### Survey of density of states near the Fermi level, degree of spin polarisation near the Fermi level and lattice parameter a in crystals of space group Fm-3m that contain oxygen

The table below lists the density of states near the Fermi level, degree of spin polarisation near the Fermi level and lattice parameter a of 15 crystals of space group Fm-3m that contain oxygen, all calculated with PBE in VASP.

```
crystal    DOS within 0.2 eV of the Fermi level (states/eV per atom)  degree of spin polarisation (%)  a (Å)
Ba2FeMoO6                                                        0.2                           100.00  8.157
NaLaRu2O6                                                        0.5                             5.58  7.846
CoPb2TeO6                                                        0.7                            99.40  8.078
Sr2ZrFeO6                                                        0.4                            99.99  7.940
La2MnFeO6                                                        0.3                            98.79  7.780
HfRuPb2O6                                                        0.3                            94.13  8.104
Ca2AgOsO6                                                        0.8                            65.73  8.216
NaCa2OsO6                                                        0.5                            28.62  8.043
Ba2RuSnO6                                                        0.5                            86.56  8.258
Ca2ZrFeO6                                                        0.4                           100.00  7.832
TiMoPb2O6                                                        0.4                            17.35  7.998
Ca2CuOsO6                                                        0.6                            37.71  7.867
ZrFePb2O6                                                        0.4                            99.99  7.982
CaLaFe2O6                                                        0.3                            51.11  7.648
Ba2MgIrO6                                                        0.3                            21.94  8.176
```

In this table, the lattice parameter a and the density of states near the Fermi level show no clear relation to each other. Splitting the table helps here: crystals that contain lanthanum (3 of them) average 7.758 Å in lattice parameter a, the remaining ones 8.054 Å.